### Elastic constant C11, elastic constant C12, Debye temperature and elastic constant C33 for a set of crystals that contain hafnium

The elastic constant C11, elastic constant C12, Debye temperature and elastic constant C33 of 13 crystals that contain hafnium are given in the table below. None of these values is measured: each was calculated with PET-OMat-S in UPET.

| crystal | structure | C11 (GPa) | C12 (GPa) | elastic Debye temperature (K) | C33 (GPa) |
|---|---|---|---|---|---|
| SrHfSb2Te2 | P4mm | 72.8 | 52 | 188.64 | 74.8 |
| MgHfSe3 | R-3 | 96.1 | 46 | 235.62 | 94.1 |
| Ba2HfTiO6 | P4mm | 288.5 | 83 | 488.20 | 199.6 |
| HfGeO4 | I-4m2 | 299.7 | 102 | 415.44 | 236.8 |
| HfNbAlC | P-3m1 | 272.4 | 68 | 460.98 | 255.2 |
| Sr2HfCrO6 | P4/mmm | 272.1 | 112 | 534.26 | 334.1 |
| HfMoN | P3m1 | 380.4 | 108 | 410.32 | 377.4 |
| HfTi5O6 | P-6 | 375.2 | 112 | 694.55 | 412.8 |
| HfVCN | R3m | 446.4 | 152 | 575.47 | 438.1 |
| Hf2CrMoN4 | P4mm | 402.4 | 195 | 473.67 | 473.9 |
| Zr3Hf2N5 | I4/mmm | 408.7 | 204 | 531.40 | 501.3 |
| ZrHf2TiN4 | I4/mmm | 506.3 | 127 | 541.83 | 512.2 |
| HfTi2C2N | I4mm | 464.8 | 137 | 697.02 | 532.2 |

On the whole, crystals with a higher elastic constant C33 also have a higher elastic constant C12, although the pattern is not perfect. ZrHf2TiN4 and HfVCN are a case where the tendency fails, since ZrHf2TiN4 has the higher elastic constant C33 (512.2 GPa compared with 438.1 GPa) but an elastic constant C12 that is lower (127 GPa compared with 152 GPa). This type of calculation does not establish that every crystal listed can be made. Some of them exist only on paper.